## Gap between filled and empty levels and maximum atomic spin moment of point defects in crystals that contain silicon

Below are 7 point defects in crystals that contain silicon. For each one the table gives the gap between filled and empty levels and maximum atomic spin moment, as calculated with PBE in GPAW 26.7.0. The structures used here had been relaxed beforehand with a different method, PBEsol.

| crystal | crystal structure | defect | gap between filled and empty levels (eV) | max. spin moment of an atom (μB) |
|---|---|---|---|---|
| Si7Sn | R3 | Sn vacancy, cell of 31 atoms | 0.000 | 0.000 |
| SiSnC2 | P3m1 | C vacancy (site 4 of 6), cell of 35 atoms | 0.000 | 0.005 |
| Si3N4 | P6_3/m | S-doped, cell of 42 atoms | 0.202 | 0.048 |
| SiGeN2O | Cm | Sb-doped, cell of 30 atoms | 0.427 | 0.192 |
| Ti3SiO8 | P-4m2 | H-doped, cell of 24 atoms | 0.000 | 0.250 |
| VCoNiSi3 | R3m | Co-on-Si antisite (next to 3 Co and 1 Ni), cell of 24 atoms | 0.253 | 0.953 |
| CdCu2SiSe4 | I-4 | 25% Mn | 0.000 | 3.660 |

There is no obvious link between maximum atomic spin moment and gap between filled and empty levels among these crystals. Of all entries, CdCu2SiSe4 with 25% Mn has the largest maximum atomic spin moment at 3.660 μB, and the Sn vacancy in Si7Sn has the smallest maximum atomic spin moment at 0.000 μB.